The change in volume per atom and maximum atomic spin moment of point defects in crystals that contain cobalt compared

The change in volume per atom and maximum atomic spin moment of 17 point defects in crystals that contain cobalt were calculated with PBE in VASP, and the results are collected in the following table.

```
crystal    crystal structure                                                             defect  change in volume (%)  max. spin moment of an atom (μB)
Co2Ag              CdI2 type                                                             25% Au                 9.630                               1.8
FeCo               CsCl type                                                             25% Pd                 6.468                               2.8
Al2CoRh               P4/mmm                                                             25% Zn                 3.284                               0.5
MnFe2Co                 P2/m                                                             25% Ni                 2.412                               2.6
AlCo                  P4/mmm  In-doped, −2% biaxial strain in the (001) plane, cell of 32 atoms                 1.998                               0.1
Al2CoCu               P4/mmm                                                             25% Ru                 1.861                               0.5
Fe2Co3Ni3              P-4m2                                                           8.33% Pd                 1.430                               2.8
VCo2Sn               Heusler                                         Ta-doped, cell of 32 atoms                 1.177                               1.1
FeCoSi                 P-3m1                   25% Ga, −1.2% biaxial strain in the (0001) plane                 1.162                               2.8
FeCo2Ni                 Cmmm                                                             25% Al                 1.135                               2.6
Co3Ni2Pt2             I4/mmm                                                             25% Ag                 0.811                               1.8
FeCo2Si              Heusler                                         Ga-doped, cell of 32 atoms                 0.755                               2.8
TaCo6W                 P-6m2                                                           16.7% Ni                 0.515                               0.4
TaCo2            cubic Laves                                         Mn-doped, cell of 24 atoms                 0.512                               1.8
FeCoNiPt                Pmmm                    12.5% Au, −1% biaxial strain in the (001) plane                 0.450                               2.9
FeCo2Ge              Heusler                                         Mn-doped, cell of 32 atoms                -0.103                               2.9
AlCo3Pt2                P2/m                                                             25% Zn                -1.668                               1.5
```

Of all the crystals in the table, Co2Ag with 25% Au has the largest change in volume per atom, 9.630 %, and AlCo3Pt2 with 25% Zn the smallest, -1.668 %. If we compare the maximum atomic spin moment with the change in volume per atom, no clear pattern emerges from these crystals. If we split the table, the 3 crystals that contain platinum come to a mean change in volume per atom of -0.136 %, and the remaining ones to 2.303 %.